**Densities of states near the Fermi level across crystals of three elements**

We calculate the densities of states near the Fermi level of 11 crystals of three elements with r2SCAN+SOC in VASP and collect the values in the table below. The structures come from a prior relaxation with PBE. The mean atomic mass does not come from the calculations. It follows from the formula.

| crystal | structure | mean atomic mass (u) | DOS within 0.2 eV of the Fermi level (states/eV per atom) |
|---|---|---|---|
| Hf3TaC4 | R-3m | 95.56 | 0.21 |
| TaWN2 | P-6m2 | 98.20 | 0.41 |
| HfTiC2 | P4/mmm | 62.59 | 0.13 |
| NaSn2As2 | R-3m | 82.05 | 0.30 |
| AlGaBi2 | P4/mmm | 128.67 | 0.52 |
| ZrTiC2 | P4/mmm | 40.78 | 0.14 |
| SiGe4Pb3 | P3m1 | 117.53 | 0.32 |
| Zr3TaC4 | R-3m | 62.83 | 0.23 |
| LiPt2Sn | P6_3/mmc | 128.95 | 0.38 |
| LiMgSn | P6_3/mmc | 49.98 | 0.33 |
| SiGe4Sn3 | P3m1 | 84.34 | 0.16 |

In most pairs of crystals, the one with the higher density of states near the Fermi level also has the higher mean atomic mass. LiMgSn and Hf3TaC4 go against this tendency: LiMgSn has the higher density of states near the Fermi level (0.33 states/eV per atom against 0.21 states/eV per atom), yet its mean atomic mass is lower (49.98 u against 95.56 u).